A table of maximum atomic spin moments for crystals that contain sulfur

Using GPAW 26.7.0 with PBE, we calculated the maximum atomic spin moments of 16 crystals that contain sulfur. The results are tabulated here. Prior to these calculations, the geometries were relaxed using PBEsol. Mean atomic masses follow directly from the chemical formulae and were not computed.

<table>
<tr><th>crystal</th><th>structure</th><th>max. spin moment of an atom (μB)</th><th>mean atomic mass (u)</th></tr>
<tr><td>AlWMo3S8</td><td>R3m</td><td>0.156</td><td>58.1</td></tr>
<tr><td>Co2NiSn2S2</td><td>C2/m</td><td>0.312</td><td>68.3</td></tr>
<tr><td>CoNi2Sn2S2</td><td>C2/m</td><td>0.643</td><td>68.3</td></tr>
<tr><td>Co3PtSiS2</td><td>R-3m</td><td>0.686</td><td>66.3</td></tr>
<tr><td>LiFeS2</td><td>P-3m1</td><td>0.890</td><td>31.7</td></tr>
<tr><td>FeBiS3</td><td>R3m</td><td>2.266</td><td>72.2</td></tr>
<tr><td>BaFeTeS</td><td>Pmm2</td><td>2.529</td><td>88.2</td></tr>
<tr><td>LiCrS2</td><td>C2/m</td><td>2.532</td><td>30.8</td></tr>
<tr><td>FeS</td><td>R-3m</td><td>2.672</td><td>44.0</td></tr>
<tr><td>NaCrS2</td><td>R-3m</td><td>2.725</td><td>34.8</td></tr>
<tr><td>FeCu2SnS4</td><td>Fmm2</td><td>2.904</td><td>53.7</td></tr>
<tr><td>MnS</td><td>rock salt</td><td>3.756</td><td>43.5</td></tr>
<tr><td>MnZnS2</td><td>Cm</td><td>3.920</td><td>46.1</td></tr>
<tr><td>MnHgS2</td><td>Cm</td><td>3.981</td><td>79.9</td></tr>
<tr><td>LiFeS2O8</td><td>C2/m</td><td>4.015</td><td>21.2</td></tr>
<tr><td>MnCdSeS</td><td>Cm</td><td>4.203</td><td>69.6</td></tr>
</table>

Among all entries, MnCdSeS has the largest maximum atomic spin moment at 4.203 μB, while AlWMo3S8 has the smallest at 0.156 μB. The tabulated values show no consistent link between maximum atomic spin moment and mean atomic mass. BaFeTeS and LiCrS2 have nearly equal maximum atomic spin moments (2.529 μB and 2.532 μB) but clearly different mean atomic masses (88.2 u and 30.8 u).